Distance to the site's neighbours and substitution energy computed for a set of zirconium-doped crystals

We calculated distance to the site's neighbours and substitution energy for 6 zirconium-doped crystals. All values come from PET-MAD-S 1.6 calculations carried out in UPET 0.3.1.

```
crystal	crystal structure	defect	mean distance to neighbours (Å)	substitution energy (eV)
HfTa2C3	Immm	Zr-doped, cell of 30 atoms	2.3081	-0.7
TaB2	P6/mmm	Zr-doped, +0.75% biaxial strain in the (0001) plane, cell of 24 atoms	2.4687	-1.3
YB2	P6/mmm	Zr-doped, cell of 24 atoms	2.6529	-1.2
TiW7	P2/m	Zr-doped, cell of 32 atoms	2.7957	0.8
TiSi	Cmmm	Zr-doped, cell of 32 atoms	2.8487	0.2
YIr2	cubic Laves	Zr-doped, cell of 24 atoms	3.1208	0.5
```

As a rule, though not without exceptions, the substitution energy is higher for crystals whose distance to the site's neighbours is larger. The comparison of Zr-doped TaB2 with Zr-doped HfTa2C3 runs against the tendency: the distance to the site's neighbours of Zr-doped TaB2 is larger (2.4687 Å against 2.3081 Å), whereas its substitution energy is lower (−1.3 eV against −0.7 eV). The substitution energy ranges from −1.3 eV for Zr-doped TaB2 to 0.8 eV for Zr-doped TiW7. The energies listed are those of neutral defects, where atoms are exchanged with the pure elements.